Calculated ionisation energy, electron affinity and band gap for films that contain oxygen

This entry lists 7 films that contain oxygen together with their ionisation energy, electron affinity and band gap, which I obtained from r2SCAN+D3(BJ)-ATM calculations in the unnamed plane-wave code. The geometries come from an earlier relaxation with r2SCAN.

```
crystal           crystal structure    film  ionisation energy (eV)  electron affinity (eV)  band gap (eV)
LiNbO2(11-20)              P6_3/mmc   4.3 Å                   2.970                     2.8            0.2
LaYO3(10-10)                    R32   5.2 Å                   4.204                     1.5            2.7
AlInCu2O4(10-10)              P-3m1  10.6 Å                   4.855                     4.2            0.7
MgZn4O5(110)                 I4/mmm   4.3 Å                   5.098                     3.5            1.6
LiNbO3(001)                    C2/c   4.9 Å                   6.564                     3.1            3.4
KNa2AsO4(100)                 I-42m  11.5 Å                   6.569                     2.6            4.0
ZrHf3O8(100)                   Cmmm  10.3 Å                   7.206                     4.1            3.1
```

The band gap ranges from 0.2 eV for LiNbO2(11-20) to 4.0 eV for KNa2AsO4(100). Where the ionisation energy is higher, the band gap tends to be larger too, with some exceptions. AlInCu2O4(10-10) does not fit this: its ionisation energy is higher than that of LaYO3(10-10) (4.855 eV against 4.204 eV), yet its band gap is smaller (0.7 eV against 2.7 eV).